**Crystals of space group P2_1: volume per atom, minimum optical phonon frequency and density**

The data set covers 8 crystals of space group P2_1. For each crystal it gives volume per atom, minimum optical phonon frequency and density, calculated with SevenNet-l3i5 using SevenNet 0.13.0.

| crystal | volume per atom (Å³) | min. optical phonon at Γ (cm⁻¹) | density (g/cm³) |
|---|---|---|---|
| Cr2AlAs | 13.7 | 95 | 6.2 |
| YAlInN3 | 14.6 | 108 | 5.2 |
| Ru2BSb | 15.3 | 76 | 9.1 |
| FeCoSn2 | 16.2 | 93 | 9.0 |
| ScNbO4 | 11.3 | 108 | 4.9 |
| Al2NiRu | 13.3 | 113 | 6.7 |
| LuNbO4 | 12.0 | 93 | 7.7 |
| Ga2FeCo | 13.0 | 64 | 8.1 |

Where the minimum optical phonon frequency is higher, the density is usually lower. Al2NiRu and YAlInN3 are one exception to this. The minimum optical phonon frequency of Al2NiRu is higher (113 cm⁻¹ against 108 cm⁻¹). Its density is higher (6.7 g/cm³ against 5.2 g/cm³). The minimum optical phonon frequency ranges from 64 cm⁻¹ for Ga2FeCo to 113 cm⁻¹ for Al2NiRu. For the 3 crystals that contain aluminium, the minimum optical phonon frequency averages 105 cm⁻¹. For all others it averages 87 cm⁻¹.